Calculated mean nearest-neighbour distance and maximum zone-centre phonon frequency without LO shift for crystals of three elements

Each of the 15 crystals of three elements in the table was calculated with SevenNet-0 in SevenNet 0.13.0, and the columns give the mean nearest-neighbour distance and maximum zone-centre phonon frequency without LO shift that came out.

\begin{tabular}{lrrr}
\hline
crystal & structure & mean nearest-neighbour distance (Å) & max. phonon at Γ, no LO shift (cm⁻¹) \\
\hline
WMoO6 & P42\_12 & 1.8531 & 1034.66 \\
Fe3NiB4 & Pmn2\_1 & 1.9437 & 748.30 \\
Mg3Zr2O7 & Cmc2\_1 & 2.0411 & 704.09 \\
TiMoN & R3m & 2.0530 & 627.95 \\
Sc4N3F3 & C2 & 2.0910 & 640.98 \\
Y2Hf2O7 & Fd-3m & 2.1307 & 780.94 \\
HfPbO3 & cubic perovskite & 2.2502 & 538.34 \\
Co2Ni3Cu3 & P4mm & 2.4780 & 254.14 \\
Fe5Ni2Pt3 & P4/mmm & 2.5861 & 292.65 \\
LiCuPd & Imma & 2.6048 & 338.58 \\
Ti2MnOs & Heusler & 2.6384 & 238.12 \\
Hg4Se3S & Pm & 2.6572 & 223.35 \\
LaRuSi & P4/nmm & 2.6661 & 300.57 \\
ZnAlCd & P4mm & 2.7645 & 228.36 \\
K5NaS3 & P-62m & 2.9928 & 265.47 \\
\hline
\end{tabular}

The highest maximum zone-centre phonon frequency without LO shift belongs to WMoO6 (1034.66 cm⁻¹), the lowest maximum zone-centre phonon frequency without LO shift to Hg4Se3S (223.35 cm⁻¹). A lower maximum zone-centre phonon frequency without LO shift is usually found in the crystals with a larger mean nearest-neighbour distance, although not in every case.

An example that breaks the trend is LaRuSi, which has a larger mean nearest-neighbour distance than Co2Ni3Cu3 (2.6661 Å and 2.4780 Å) but a maximum zone-centre phonon frequency without LO shift that is higher (300.57 cm⁻¹ and 254.14 cm⁻¹). A further exception is K5NaS3 compared with Hg4Se3S: K5NaS3 has the larger mean nearest-neighbour distance (2.9928 Å against 2.6572 Å), yet its maximum zone-centre phonon frequency without LO shift is higher (265.47 cm⁻¹ against 223.35 cm⁻¹). The mean maximum zone-centre phonon frequency without LO shift is 764.51 cm⁻¹ among the 4 crystals that contain oxygen and 378.04 cm⁻¹ among the rest.